For 12 crystals that contain germanium, we report the mean nearest-neighbour distance and density as obtained from calculations with rigid-ion Morse, run in LAMMPS. Unlike the other columns, the mean atomic mass is not calculated in these runs. It is derived from the formula alone.

```
crystal,structure,mean nearest-neighbour distance (Å),density (g/cm³),mean atomic mass (u)
GeSn3O8,Immm,1.961,6.8,46.40
Ge3SnO8,Cmmm,1.904,6.4,38.72
BaZrGe2O7,Imma,1.961,6.2,44.16
ZrGeO4,I4_1/a,1.815,6.0,37.98
SiGe2SnO8,Pmm2,1.868,5.9,35.00
ZrGe3O8,C222,1.858,5.4,36.43
Si2GeSnO8,I-4m2,1.667,5.1,31.29
Sc2Ge2O7,Fd-3m,1.929,5.0,31.56
CaMgGe4O10,P1,1.806,4.7,32.18
Si3GeO8,Immm,1.824,4.6,23.74
Ca2SiGeO6,Fm-3m,1.985,4.6,27.69
ZrTi2GeO8,Cm,1.892,4.5,32.30
```

Among the crystals listed, the highest density belongs to GeSn3O8 (6.8 g/cm³) and the lowest density to ZrTi2GeO8 (4.5 g/cm³). Looking at the density and the mean atomic mass side by side, the two tend to increase together: a higher density mostly comes with a higher mean atomic mass. An example that runs the other way is Si2GeSnO8, whose density of 5.1 g/cm³ is higher than the 4.5 g/cm³ of ZrTi2GeO8, while its mean atomic mass, 31.29 u, is lower than the 32.30 u found for ZrTi2GeO8. Even with heavier atoms, ZrTi2GeO8 ends up less dense than Si2GeSnO8, because its volume per atom of 11.91 Å³ exceeds the 10.19 Å³ of Si2GeSnO8 by enough to compensate. Since density is simply mean atomic mass over volume per atom, nothing else is needed to explain this. Averaged over the 4 crystals that contain tin, the density is 6.0 g/cm³. For the remaining crystals the mean is 5.1 g/cm³.